Point defects in crystals that contain niobium: distance to the site's neighbours and density of states near the Fermi level

The table below lists the distance to the site's neighbours and density of states near the Fermi level of 9 point defects in crystals that contain niobium. I calculated all values with r2SCAN in the unnamed plane-wave code.

```
crystal	crystal structure	defect	mean distance to neighbours (Å)	DOS within 0.4 eV of the Fermi level (states/eV per atom)
Nb	bcc	3.12% As	2.844	1.214
NbS2	–	Cl-doped, sheet, cell of 36 atoms	2.748	0.393
Nb4O5	P4_2/nmc	5% N	2.133	0.327
Hf2TiNbC4	C2/m	B-doped, cell of 32 atoms	2.296	0.208
NbS	WC type	5.56% Se	2.594	0.581
Nb3Si	Pm-3n	Sn-doped, cell of 32 atoms	2.948	1.009
Nb2AlMo2C3	P6_3/mmc	25% Cd	3.081	0.417
TiTaNb2N4	P3m1	Sb-doped, cell of 32 atoms	2.355	0.304
ZrNb3C4	R-3m	W-doped, cell of 32 atoms	2.233	0.343
```

The density of states near the Fermi level ranges from 0.208 states/eV per atom for B-doped Hf2TiNbC4 up to 1.214 states/eV per atom for Nb with 3.12% As. I see a tendency for density of states near the Fermi level and distance to the site's neighbours to go up together, with some exceptions. Not every pair fits. The distance to the site's neighbours of Nb with 3.12% As is smaller than that of Nb2AlMo2C3 with 25% Cd (2.844 Å against 3.081 Å), although the density of states near the Fermi level of Nb with 3.12% As is higher (1.214 states/eV per atom against 0.417 states/eV per atom). The same happens with Nb4O5 with 5% N and B-doped Hf2TiNbC4. Although the density of states near the Fermi level of Nb4O5 with 5% N is higher than that of B-doped Hf2TiNbC4 (0.327 states/eV per atom and 0.208 states/eV per atom), the distance to the site's neighbours of Nb4O5 with 5% N is smaller: 2.133 Å compared with 2.296 Å. The 3 crystals that contain carbon have a mean density of states near the Fermi level of 0.323 states/eV per atom. For the others the mean is 0.638 states/eV per atom.